### Work function and surface energy of films with (100) faces

The table below lists the work function and surface energy of 11 films with (100) faces, as calculated with PBEsol in VASP 6.6.1.

| crystal | crystal structure | film | work function (eV) | surface energy (J/m²) |
|---|---|---|---|---|
| ZrHfAl6(100) | I4mm | 4.0 Å | 4.1 | 1.885 |
| PdPtGe2(100) | Pmn2_1 | 3.6 Å | 4.9 | 1.026 |
| AlIn4As3P2(100) | C2 | 4.7 Å | 4.3 | 0.927 |
| Si2GeSnC2(100) | I-4m2 | 6.9 Å | 4.6 | 1.336 |
| TiWTe8(100) | P422 | 12.9 Å | 4.8 | 0.232 |
| TiWO4(100) | I-4m2 | 5.8 Å | 4.2 | 1.494 |
| VO2(100) | rutile | 11.3 Å | 5.8 | 0.703 |
| SrRu2As2(100) | I4/mmm | 8.3 Å | 4.1 | 1.584 |
| AlGa2As2N(100) | Imm2 | 5.6 Å | 4.7 | 0.851 |
| WMo(100) | Cmmm | 4.7 Å | 4.2 | 4.132 |
| ZrAl3(100) | I4/mmm | 4.0 Å | 4.0 | 1.872 |

Of the crystals listed, VO2(100) has the largest work function, 5.8 eV, and ZrAl3(100) the smallest, 4.0 eV. As the work function increases, the surface energy mostly decreases. PdPtGe2(100) and AlGa2As2N(100) form an exception: with work function values of 4.9 eV and 4.7 eV, the surface energy of PdPtGe2(100) (1.026 J/m²) is higher than that of AlGa2As2N(100) (0.851 J/m²). Another case that does not follow the tendency concerns WMo(100) and SrRu2As2(100). WMo(100) has the larger work function of the two (4.2 eV compared with 4.1 eV), whereas its surface energy is higher, at 4.132 J/m² compared with 1.584 J/m² for SrRu2As2(100).